Calculated effective electron mass and band gap for crystals that contain chlorine

For 6 crystals that contain chlorine, we calculated the effective electron mass and band gap with BLYP+D3 in SIESTA, and the results are gathered in the table below.

| crystal | structure | electron mass (mₑ) | band gap (eV) |
|---|---|---|---|
| Ba4ClF7 | Pm | 0.49 | 5.889 |
| MgCdCl4 | C2/m | 0.47 | 3.853 |
| ZnCdCl4 | C2/m | 0.39 | 3.618 |
| CdHgCl4 | C2/m | 0.40 | 2.453 |
| Rb2Au2I3Cl3 | Fmm2 | 0.15 | 0.336 |
| K2Au2I3Cl3 | Fmm2 | 0.15 | 0.307 |

There is a general tendency for the effective electron mass to be larger in crystals whose band gap is larger. An exception appears with ZnCdCl4 and CdHgCl4. The effective electron mass of ZnCdCl4 is smaller (0.39 mₑ, against 0.40 mₑ for CdHgCl4), even though ZnCdCl4 has the larger band gap (3.618 eV, against 2.453 eV). Ba4ClF7 has the largest band gap of the table, 5.889 eV. At the other end is K2Au2I3Cl3, with 0.307 eV. With BLYP+D3, calculated band gaps usually fall short of measured ones.